Point defects in crystals that contain titanium: maximum shift of a host atom, density of states near the Fermi level, outward shift of the neighbours and defect formation energy

For 8 point defects in crystals that contain titanium, the table gives maximum shift of a host atom, density of states near the Fermi level, outward shift of the neighbours and defect formation energy as calculated with LDA in VASP.

\begin{tabular}{lrrrrrr}
\hline
crystal & crystal structure & defect & max. shift of a host atom (Å) & DOS within 0.4 eV of the Fermi level (states/eV per atom) & mean outward shift of neighbours (Å) & defect formation energy (eV) \\
\hline
TiCoNi2Si2 & Pmc2\_1 & Si vacancy (next to 1 Co, 4 Ni and 4 Ti), cell of 23 atoms & 0.46 & 0.8 & -0.1 & 2.684 \\
TiNiSi2 & P4/mmm & Si-on-Ti antisite, cell of 32 atoms & 0.23 & 0.5 & -0.1 & 3.457 \\
HfTiC2 & R-3m & Ti-on-Hf antisite, cell of 28 atoms & 0.05 & 0.2 & 0.0 & 0.301 \\
Ti4NbIr2Re & R-3m & Re vacancy, cell of 31 atoms & 0.06 & 0.7 & 0.0 & 1.956 \\
TiNi5 & F-43m & Ti vacancy, cell of 23 atoms & 0.06 & 1.3 & 0.0 & 3.742 \\
Hf3TiC4 & R-3m & C vacancy (next to 6 Hf), cell of 31 atoms & 0.07 & 0.2 & 0.1 & 1.495 \\
Ti2NiRuSi2 & R-3m & Si-on-Ni antisite, cell of 24 atoms & 0.16 & 0.5 & 0.1 & 1.266 \\
TiMnPd2Sb2 & R3m & Pd-on-Ti antisite, cell of 24 atoms & 0.14 & 0.4 & 0.1 & 1.189 \\
\hline
\end{tabular}

Defect formation energy and density of states near the Fermi level tend to rise together, with a higher defect formation energy mostly paired with a higher density of states near the Fermi level. Exceptions exist. For the Si-on-Ti antisite in TiNiSi2, the defect formation energy is 3.457 eV and the density of states near the Fermi level 0.5 states/eV per atom, for the Re vacancy in Ti4NbIr2Re they are 1.956 eV and 0.7 states/eV per atom, so the defect formation energy of the Si-on-Ti antisite in TiNiSi2 is higher while its density of states near the Fermi level is lower. Only neutral defects are considered, and atoms added or removed are exchanged with the pure elements.